**Computed density, lattice parameter c, volume per atom and lattice parameter b in crystals of space group P2_12_12 that contain oxygen**

For this exercise I calculated the density, lattice parameter c, volume per atom and lattice parameter b of 7 crystals of space group P2_12_12 that contain oxygen with PET-OMat-S, running UPET 0.3.1, and collected the results in the table below.

| crystal | density (g/cm³) | c (Å) | volume per atom (Å³) | b (Å) |
|---|---|---|---|---|
| HfNbO4 | 7.486 | 5.81 | 12.4 | 5.2924 |
| HfSnO4 | 8.068 | 5.80 | 12.4 | 5.2519 |
| ZrHfO4 | 7.340 | 5.80 | 12.6 | 5.2672 |
| ZrTiO4 | 4.836 | 5.70 | 11.6 | 5.1315 |
| HfTiO4 | 7.016 | 5.68 | 11.5 | 5.1172 |
| HfVO4 | 7.152 | 5.62 | 11.4 | 5.1293 |
| SiGeO4 | 5.248 | 5.26 | 8.7 | 4.6827 |

I see a tendency for volume per atom and lattice parameter c to go up together, with some exceptions. Compare ZrHfO4 with HfNbO4: with volume per atom values of 12.6 Å³ and 12.4 Å³, the volume per atom of ZrHfO4 is larger. Its lattice parameter c, however, is smaller, at 5.80 Å against 5.81 Å. Of all entries, ZrHfO4 has the largest volume per atom, at 12.6 Å³, and SiGeO4 the smallest, at 8.7 Å³.